## Maximum atomic spin moment and mean nearest-neighbour distance of films with (110) faces that contain iridium

The maximum atomic spin moment and mean nearest-neighbour distance given here for 10 films with (110) faces that contain iridium came from PBEsol calculations run in VASP.

```
crystal         crystal structure                    film  max. spin moment of an atom (μB)  mean nearest-neighbour distance (Å)
Co5Ir2(110)                     –  9 Å, Ir at the surface                               1.7                               2.4450
TiAlCuIr(110)                   –  8 Å, Ti at the surface                               0.1                               2.5277
V2RhIr(110)                     –  8 Å, Rh at the surface                               0.2                               2.5474
V2PtIr(110)                     –  8 Å, Pt at the surface                               0.5                               2.5852
Al2CoIr(110)               P4/mmm                   4.1 Å                               0.9                               2.4596
HfCoIrSi2(110)               Cmme                   7.1 Å                               0.0                               2.3308
CdCoIrSi(110)                P4mm                   4.0 Å                               1.3                               2.4005
AlCoCuIr(110)                   –  8 Å, Co at the surface                               1.7                               2.4657
Al2FeIr(110)              Heusler                   4.1 Å                               2.3                               2.5698
Co3IrRu(110)                 I4mm                   5.5 Å                               1.8                               2.4093
```

The table showed no evident trend linking the maximum atomic spin moment to the mean nearest-neighbour distance. The largest mean nearest-neighbour distance in the table belonged to V2PtIr(110) (2.5852 Å), the smallest to HfCoIrSi2(110) (2.3308 Å).